# Crystals of space group P-4m2 that contain oxygen: elastic constant C11 and maximum zone-centre phonon frequency without LO shift

This table holds calculated elastic constant C11 and maximum zone-centre phonon frequency without LO shift for 7 crystals of space group P-4m2 that contain oxygen. The method is SevenNet-l3i5, and the program is SevenNet 0.13.0. Mean atomic mass is given for reference. It is determined by the formula, not computed.

```
crystal     mean atomic mass (u)  C11 (GPa)  max. phonon at Γ, no LO shift (cm⁻¹)
Rb3K3Au2O2                    80         36                                   255
Gd2O3                         72        187                                   528
CdCuO2                        52        212                                   520
Zn5CuO6                       41        189                                   526
ZnCuO2                        40        162                                   439
CaZn5O6                       39        186                                   531
TiNbO4                        34        275                                   568
```

Crystals with a higher maximum zone-centre phonon frequency without LO shift mostly have a lower mean atomic mass. ZnCuO2 and Gd2O3 are one counterexample. The maximum zone-centre phonon frequency without LO shift of Gd2O3 (528 cm⁻¹) is higher than that of ZnCuO2 (439 cm⁻¹), but the mean atomic mass of Gd2O3 (72 u) is higher than that of ZnCuO2 (40 u). The maximum zone-centre phonon frequency without LO shift ranges from 255 cm⁻¹ for Rb3K3Au2O2 up to 568 cm⁻¹ for TiNbO4.